**Calculated minimum direct gaps of crystals that contain sulfur**

Using GPAW and HSE06@PBE, we obtained the minimum direct gaps of 12 crystals that contain sulfur, listed in the table that follows. Before the calculations reported here, each structure was relaxed with PBEsol. Unlike the calculated values, the mean atomic mass comes from the formula rather than from the calculations.

```
crystal      structure  mean atomic mass (u)  minimum direct gap (eV)
HgPb5S6          P-6m2                 119.1                      1.8
CS2               Ima2                  25.4                      2.9
Zn2PbSeS2        I-4m2                  80.2                      2.1
Mg2Zn2SeS3        P3m1                  44.3                      3.0
Pb2TeS            C2/m                 143.5                      0.9
Cd5SeS4           Imm2                  76.9                      1.8
CaSO4           I4_1/a                  22.7                      8.5
MgS          rock salt                  28.2                      5.0
Cd2PbS3           Imm2                  88.0                      2.5
LiNbS3             R-3                  39.2                      2.1
Mg3Zn3SeS5        P3m1                  42.4                      2.9
NaInTeS     I2_12_12_1                  74.4                      2.4
```

Looking at the minimum direct gap, the largest value belongs to CaSO4 (8.5 eV) and the smallest to Pb2TeS (0.9 eV). As a rule, though not a strict one, the minimum direct gap decreases as the mean atomic mass increases. One exception is given by Cd2PbS3 and LiNbS3: the mean atomic mass is higher for Cd2PbS3 (88.0 u) than for LiNbS3 (39.2 u), while the minimum direct gap is larger for Cd2PbS3 (2.5 eV) than for LiNbS3 (2.1 eV). The 4 crystals that contain lead have a mean minimum direct gap of 1.8 eV, compared with 3.6 eV for the rest.